The surface energy and mean nearest-neighbour distance reported here for 11 films with (11-20) faces are calculated values. I obtained them with SevenNet-0, as implemented in SevenNet, and list them in the table.

```
crystal,crystal structure,film,surface energy (J/m²),mean nearest-neighbour distance (Å)
MgZnO2(11-20),R3m,8.1 Å,1.12,1.9424
TaNbC(11-20),P3m1,6.2 Å,2.96,2.1166
CoNiSi4(11-20),R-3m,7.5 Å,1.00,2.2933
NiCu(11-20),R-3m,8.8 Å,1.71,2.4197
Al4SbAs2P(11-20),R3m,6.1 Å,0.55,2.4237
Au2PtIr(11-20),P-6m2,5.5 Å,1.48,2.6307
In2SbP(11-20),R3m,6.7 Å,0.34,2.6433
MgPbSeS(11-20),P-6m2,9.9 Å,0.31,2.6689
TaPbSe2(11-20),P-6m2,5.2 Å,0.53,2.6709
BaSi2(11-20),P6/mmm,8.2 Å,0.30,2.7293
Ba2AgAuBi2(11-20),P-6m2,10.0 Å,0.39,3.0129
```

Crystals with a higher surface energy tend to have a smaller mean nearest-neighbour distance, although the trend is not strict. The trend breaks down for NiCu(11-20) relative to MgZnO2(11-20). Its surface energy is higher, at 1.71 J/m² against 1.12 J/m², but its mean nearest-neighbour distance is larger, at 2.4197 Å against 1.9424 Å. Of the crystals in the table, Ba2AgAuBi2(11-20) has the largest mean nearest-neighbour distance, 3.0129 Å, and MgZnO2(11-20) has the smallest, 1.9424 Å.